Computed longitudinal speed of sound, elastic constant C13, elastic constant C12 and maximum zone-centre phonon frequency without LO shift for crystals that contain europium

All values in the table were calculated with SevenNet-0 using SevenNet. They cover the longitudinal speed of sound, elastic constant C13, elastic constant C12 and maximum zone-centre phonon frequency without LO shift of 6 crystals that contain europium.

| crystal | structure | longitudinal speed of sound (km/s) | C13 (GPa) | C12 (GPa) | max. phonon at Γ, no LO shift (cm⁻¹) |
|---|---|---|---|---|---|
| SrEuSe2 | P4/mmm | 3.7 | 17.98 | 37.94 | 132 |
| Eu2SeO | R-3m | 3.5 | 43.53 | 63.78 | 221 |
| EuZn2AsP | P3m1 | 3.8 | 44.29 | 41.52 | 245 |
| EuSnAsN | P3m1 | 3.0 | 57.50 | 43.56 | 357 |
| SrEuNF | R3m | 4.1 | 35.41 | 40.15 | 370 |
| Eu2TeSe | R-3m | 3.1 | 26.90 | 18.40 | 122 |

A higher elastic constant C12 mostly goes with a higher elastic constant C13. The trend does not hold for SrEuSe2 compared with Eu2TeSe. With an elastic constant C12 of 37.94 GPa against 18.40 GPa, SrEuSe2 still has the lower elastic constant C13, 17.98 GPa against 26.90 GPa. The highest elastic constant C12 belongs to Eu2SeO and the lowest elastic constant C12 to Eu2TeSe.